The table below lists the effective electron mass and band gap I have calculated so far for 6 crystals of space group I4/mmm, using LDA in GPAW. I list the mean atomic mass for reference. It comes from the chemical formula, not from the calculations.

| crystal | electron mass (mₑ) | mean atomic mass (u) | band gap (eV) |
|---|---|---|---|
| SnF4 | 0.539 | 39 | 3.5 |
| K2CaH4 | 0.935 | 17 | 3.1 |
| Ba4Hf2TiPbO12 | 0.614 | 68 | 2.2 |
| Li2PtH4 | 0.341 | 30 | 1.5 |
| Li2PdH4 | 0.321 | 18 | 1.0 |
| Li2NiH4 | 0.399 | 11 | 0.4 |

I see a general tendency for a larger effective electron mass to go with a larger band gap. I note an exception in K2CaH4 compared with SnF4: its effective electron mass is larger (0.935 mₑ versus 0.539 mₑ), while its band gap is smaller (3.1 eV versus 3.5 eV). I split the table: the mean effective electron mass is 0.354 mₑ for the 3 crystals that contain lithium and 0.696 mₑ for the remaining ones. I find the largest effective electron mass for K2CaH4, at 0.935 mₑ, and the smallest effective electron mass for Li2PdH4, at 0.321 mₑ. In the series Li2NiH4 0.399 mₑ, Li2PdH4 0.321 mₑ, Li2PtH4 0.341 mₑ, only one element changes, moving down a group, but the effective electron mass does not change in one direction throughout.